The table lists the effective electron mass, electronic permittivity, static permittivity and birefringence of 12 crystals that contain zinc, calculated with r2SCAN+D3(BJ)-ATM in the unnamed code.

| crystal | structure | electron mass (mₑ) | electronic relative permittivity | static relative permittivity | birefringence, extraordinary less ordinary index |
|---|---|---|---|---|---|
| MgZnO2 | R3m | 0.280 | 3.5 | 7.0 | −0.031 |
| Zn3BeS4 | P-43m | 0.260 | 5.3 | 8.2 | 0.000 |
| CaZnC2O6 | R-3 | 1.014 | 2.9 | 9.3 | −0.200 |
| ZnCdC2O6 | R-3 | 0.718 | 3.2 | 9.3 | −0.224 |
| Mg3ZnSiSnO8 | R3m | 0.333 | 3.4 | 10.4 | −0.028 |
| MgZn3SiSnO8 | R3m | 0.290 | 3.8 | 12.9 | 0.019 |
| Zn4SiSnO8 | F-43m | 0.272 | 4.1 | 14.0 | 0.000 |
| HfZn2SnO6 | R3 | 0.318 | 4.3 | 16.3 | −0.107 |
| Zn2SiSnO6 | R3 | 0.276 | 4.0 | 16.9 | −0.033 |
| HfZnO3 | R-3 | 0.409 | 4.3 | 19.2 | −0.122 |
| HfZn2SiO6 | R3 | 0.377 | 4.1 | 24.6 | −0.032 |
| ZnSiO3 | R3c | 0.346 | 3.7 | 24.8 | −0.026 |

The birefringence and the effective electron mass largely run in opposite directions: the larger the effective electron mass, the lower the birefringence in most cases. An exception to this tendency is ZnSiO3: its effective electron mass is larger than that of Zn2SiSnO6 (0.346 mₑ against 0.276 mₑ), yet its birefringence is higher (-0.026 against -0.033). Another exception is given by HfZn2SiO6 and HfZn2SnO6. Although the effective electron mass of HfZn2SiO6 is larger than that of HfZn2SnO6 (0.377 mₑ against 0.318 mₑ), the birefringence of HfZn2SiO6 is higher (-0.032 against -0.107). Among the listed crystals, the effective electron mass of CaZnC2O6 is largest and that of Zn3BeS4 is smallest, with 1.014 mₑ and 0.260 mₑ respectively.

The ability to make all of these crystals is not demonstrated by the calculations. Some exist only on paper.